Here we present longitudinal speed of sound, elastic constant C12, minimum optical phonon frequency and transverse speed of sound for 11 crystals of space group P3m1 that contain sulfur, all calculated with PBEsol in the unnamed plane-wave code.

```
crystal     longitudinal speed of sound (km/s)  C12 (GPa)  min. optical phonon at Γ (cm⁻¹)  transverse speed of sound (km/s)
MgCu3Se2S2                               4.545       70.0                             37.2                             1.794
Zn3HgSeS3                                4.337       51.9                             29.0                             2.192
Mg2ZnCdS4                                5.160       50.4                             38.4                             2.424
Cd4SeS3                                  3.994       50.3                             19.0                             1.821
ZnCd5Se3S3                               3.955       45.0                             23.4                             1.846
Zn2Hg2TeS3                               3.525       44.9                             14.4                             1.633
Cd5HgSe3S3                               3.681       44.8                             17.9                             1.679
MgCd5Se3S3                               3.975       44.5                             22.8                             1.831
Zn4Te2SeS                                4.162       41.9                             34.6                             2.210
Hg4Te2SeS                                2.856       40.0                             16.3                             1.305
Cd4Te2SeS                                3.425       38.9                             23.2                             1.595
```

- The longitudinal speed of sound and the transverse speed of sound broadly rise together: where the longitudinal speed of sound is higher, the transverse speed of sound is mostly higher.
- MgCu3Se2S2 and ZnCd5Se3S3 go against this trend: MgCu3Se2S2 has the higher longitudinal speed of sound of the two (4.545 km/s against 3.955 km/s), yet its transverse speed of sound is lower (1.794 km/s against 1.846 km/s).
- On average, the transverse speed of sound is 2.061 km/s for the 5 crystals that contain zinc and 1.671 km/s for the others.
- Among these crystals, Mg2ZnCdS4 has the highest transverse speed of sound (2.424 km/s) and Hg4Te2SeS the lowest (1.305 km/s).
- The transverse speed of sound drops steadily as one element is replaced by the next heavier one in its group (Zn4Te2SeS 2.210 km/s, Cd4Te2SeS 1.595 km/s, Hg4Te2SeS 1.305 km/s).

Not all of these crystals are known to be makeable, since calculations of this kind cannot show that, and some exist only on paper.